Each row of the table is one of 9 crystals of three elements, and the columns give the mean nearest-neighbour distance, heat capacity at 300 K, Grüneisen parameter and Poisson's ratio. These numbers were not measured but calculated, with PET-OMAD-S in UPET.

```
crystal            mean nearest-neighbour distance (Å)  isobaric heat capacity at 300 K (J/(K·mol of atoms))  Grüneisen parameter at 300 K  Poisson's ratio
SnPb2Se3 (P-3m1)                                  3.01                                                  25.7                          2.21            0.297
LaPb3S4 (Pm-3m)                                   2.95                                                  24.9                          2.06            0.364
In2SbAs (R3m)                                     2.69                                                  24.1                          0.47            0.290
ZnCd2Se3 (I-4m2)                                  2.54                                                  24.0                          0.65            0.346
Y3Mg2Tl (P-3m1)                                   3.19                                                  24.5                          1.43            0.310
LiCu2Si (Heusler)                                 2.46                                                  22.6                          2.04            0.300
Zr4C3N (Pm-3m)                                    2.32                                                  19.2                          1.63            0.218
KNa7Se4 (P-43m)                                   2.96                                                  25.0                          1.44            0.288
Sc2Al5Rh (I4/mmm)                                 2.83                                                  23.0                          1.68            0.223
```

The crystal with the largest mean nearest-neighbour distance is Y3Mg2Tl (3.19 Å), and the one with the smallest mean nearest-neighbour distance is Zr4C3N (2.32 Å). The heat capacity at 300 K and the mean nearest-neighbour distance tend to go together here. In most cases, a crystal whose heat capacity at 300 K is higher also has a mean nearest-neighbour distance that is larger, although there can be exceptions. We can see an exception when we compare KNa7Se4 with Y3Mg2Tl. KNa7Se4 has the higher heat capacity at 300 K (25.0 J/(K·mol of atoms) against 24.5 J/(K·mol of atoms)), and yet its mean nearest-neighbour distance of 2.96 Å is smaller than the 3.19 Å of Y3Mg2Tl.